**Calculated mean nearest-neighbour distance and work function of films with (010) faces**

Calculations with PBE, performed in the unnamed code, provide the mean nearest-neighbour distance and work function of the 17 films with (010) faces shown below.

```
crystal            crystal structure                     film  mean nearest-neighbour distance (Å)  work function (eV)
TiNb3O8(010)                    Cmmm                    3.5 Å                               1.9577                 5.2
MnFe2Co(010)                    Imm2                    6.0 Å                               2.4189                 4.7
GaInN2(010)                     R-3m                    4.8 Å                               2.1563                 4.7
Fe3CoNiPd(010)                  Amm2                    5.6 Å                               2.4876                 4.6
Al3Cu4AgPt2(010)                  Cm                    4.2 Å                               2.4995                 4.6
Al5Cu3Rh2(010)                    Cm                    8.2 Å                               2.4847                 4.6
Ni3PdSi4(010)                 P2_1/m                    3.4 Å                               2.2167                 4.5
TiAl2CoPt2(010)                 Amm2                    7.8 Å                               2.4849                 4.4
Zr3PtRuW2Si2(010)                  –  12 Å, Pt at the surface                               2.5949                 4.1
CaMgZr2Si4(010)                    –   8 Å, Mg at the surface                               2.6127                 4.1
Ti3CoPd2Ge3(010)                Amm2                   17.2 Å                               2.5075                 3.9
LiZrNbCu(010)                   Pmm2                   10.9 Å                               2.6295                 3.9
Mg3ZnIn2(010)                  P-62m                    9.9 Å                               2.9796                 3.6
Hf2TiWC4(010)                   C2/m                    7.9 Å                               2.1144                 3.6
Ba5LaAl4Si4(010)                   –  10 Å, La at the surface                               2.8618                 3.0
La6MgIn(010)                      Cm                    9.4 Å                               3.3791                 2.8
ZrTiSi2(010)                  Pmn2_1                    6.8 Å                               2.5020                 2.7
```

There is a general tendency for the work function to be smaller when the mean nearest-neighbour distance is larger. The tendency does not hold for Al3Cu4AgPt2(010) and Hf2TiWC4(010): Al3Cu4AgPt2(010) has the larger mean nearest-neighbour distance of the two, 2.4995 Å against 2.1144 Å, but its work function, 4.6 eV, is larger than that of Hf2TiWC4(010), 3.6 eV. With almost equal mean nearest-neighbour distance values of 2.4849 Å and 2.5020 Å, TiAl2CoPt2(010) and ZrTiSi2(010) nevertheless show distinctly different work function values, 4.4 eV and 2.7 eV.